## Volume per atom, density and shear modulus of crystals of space group R-3m

For 10 crystals of space group R-3m I calculated the volume per atom, density and shear modulus with PET-MAD-S 1.6, using UPET. The results are in the table below.

| crystal | volume per atom (Å³) | density (g/cm³) | shear modulus (GPa) |
|---|---|---|---|
| BaSr4Al9 | 25.684 | 3.37 | 33 |
| Zn6As3P | 19.500 | 5.52 | 30 |
| Zr3HfN4 | 12.041 | 8.76 | 131 |
| Mg5Te3Se2 | 23.905 | 4.60 | 36 |
| MgZnO2 | 9.534 | 5.30 | 91 |
| Zr3Hf2N5 | 11.959 | 9.73 | 131 |
| CdPbTe2 | 31.453 | 7.59 | 18 |
| SrMgSe2 | 25.324 | 4.42 | 32 |
| Ta2Nb3C5 | 11.255 | 10.34 | 127 |
| InAlN2 | 10.368 | 6.80 | 133 |

As a rule, the larger the volume per atom, the lower the shear modulus, although the trend is not strict. Zr3HfN4 does not fit the trend. Compared with MgZnO2, its volume per atom is larger (12.041 Å³ against 9.534 Å³), while its shear modulus is higher (131 GPa against 91 GPa).

The highest shear modulus in the table belongs to InAlN2 (133 GPa), the lowest to CdPbTe2 (18 GPa). The 3 crystals that contain nitrogen have a mean shear modulus of 132 GPa. The others average 52 GPa.